### Crystals that contain tin: formation energy, maximum atomic spin moment and volume per atom

Below are formation energy, maximum atomic spin moment and volume per atom of 18 crystals that contain tin. None of the values is measured. They were computed in VASP with PBE.

```
crystal       structure  formation energy (eV/atom)  max. spin moment of an atom (μB)  volume per atom (Å³)
La3Ni2Sn7          Cmmm                      −0.633                              0.00                  25.1
Zr5FeSn3       P6_3/mcm                      −0.508                              0.00                  21.3
Zr2Hf3NiSn3    P6_3/mcm                      −0.486                              0.00                  20.8
Ni4Ag3Sn11         Amm2                      −0.044                              0.00                  20.7
LaNi2Sn2         P4/nmm                      −0.566                              0.00                  20.6
Hf5CoSn3       P6_3/mcm                      −0.396                              0.00                  20.6
Hf3Co2Sn4            Cm                      −0.201                              0.00                  20.2
LaMn4Sn2         I4/mcm                       0.004                              1.67                  18.3
NbCrSn             Ima2                       0.171                              2.51                  17.9
Ni3SnAs2P5       P2_1/m                      −0.141                              0.00                  17.3
ZrMn6GaSn5        P-6m2                      −0.118                              2.34                  16.9
V2Fe3Sn3           Ibam                       0.227                              2.35                  16.2
Mn2Pd3Sn          P-3m1                      −0.311                              4.00                  16.1
V17Au3Sn6          P31m                       0.073                              0.62                  15.9
Cr2Al5Sn           C2/m                       0.025                              1.96                  15.7
YMn6Ge5Sn         P-6m2                      −0.286                              2.12                  15.1
Mn2CoCuGeSn       P-6m2                       0.024                              3.11                  14.2
Fe3Co4Ni2Sn3      P-3m1                      −0.024                              2.93                  13.5
```

A mean maximum atomic spin moment of 2.65 μB holds for the 5 crystals that contain manganese. The remaining ones average 0.80 μB. Sorting by maximum atomic spin moment roughly reverses the order by volume per atom. The crystals with a larger maximum atomic spin moment mostly show a smaller volume per atom.

NbCrSn and V17Au3Sn6 form an exception. NbCrSn has a larger maximum atomic spin moment (2.51 μB against 0.62 μB). Its volume per atom is larger all the same (17.9 Å³ against 15.9 Å³). V2Fe3Sn3 and Cr2Al5Sn form another exception. V2Fe3Sn3 has the larger maximum atomic spin moment, at 2.35 μB against 1.96 μB. Yet its volume per atom is larger, at 16.2 Å³ against 15.7 Å³.